Listed here are 10 crystals of space group R-3m together with their band gaps, as calculated in FLEUR MaX-R8.1 at the LDA level. These calculations start from structures that had already been relaxed with PBEsol. Mean atomic masses are taken from the chemical formula rather than from the calculations.

```
crystal   mean atomic mass (u)  band gap (eV)
Fe6AgSn4                  83.4            0.0
LiInCl4                   43.9            1.9
AlAgO2                    41.7            1.5
Ga3AlN4                   36.5            1.1
YTlTe2                   137.1            0.3
LiGaO2                    27.2            4.0
WMo4                     113.5            0.0
ZrNb3C4                   52.2            0.0
MnSe                      67.0            0.0
Ga2TeS                    74.8            0.0
```

As a rule, though not always, a higher mean atomic mass comes with a smaller band gap. Compare YTlTe2 and ZrNb3C4: the mean atomic mass is higher for YTlTe2 (137.1 u as opposed to 52.2 u), yet the band gap of YTlTe2 is larger, at 0.3 eV against 0.0 eV. Splitting the table, the 3 crystals that contain gallium give a mean band gap of 1.7 eV, while the others give 0.5 eV.